Listed below are the change in volume per atom and distance to the site's neighbours of 6 point defects in crystals that contain indium. All values were calculated with PBE+D3 in SIESTA.

```
crystal    crystal structure                                          defect  change in volume (%)  mean distance to neighbours (Å)
GaIn3Se4                P3m1  25% Sb, −2% biaxial strain in the (0001) plane                  3.47                           2.9294
AlGaIn2P4                R3m                                        6.25% Te                  2.62                           2.7886
In5SbAs4               I-4m2                                          10% Sn                  1.51                           2.7186
GaIn3N4                 P3m1                                         6.25% C                  0.31                           2.1740
GaInSe2                P-6m2                      Cd-doped, cell of 32 atoms                  0.01                           2.6265
In2SbAs                 P3m1                                        12.5% Zn                 −3.67                           2.5886
```

The distance to the site's neighbours ranges from 2.1740 Å for GaIn3N4 with 6.25% C to 2.9294 Å for GaIn3Se4 with 25% Sb. Crystals with a larger distance to the site's neighbours tend to have a larger change in volume per atom. Cd-doped GaInSe2 runs against this tendency: its distance to the site's neighbours is larger than that of GaIn3N4 with 6.25% C (2.6265 Å vs. 2.1740 Å), but its change in volume per atom is smaller (0.01 % vs. 0.31 %).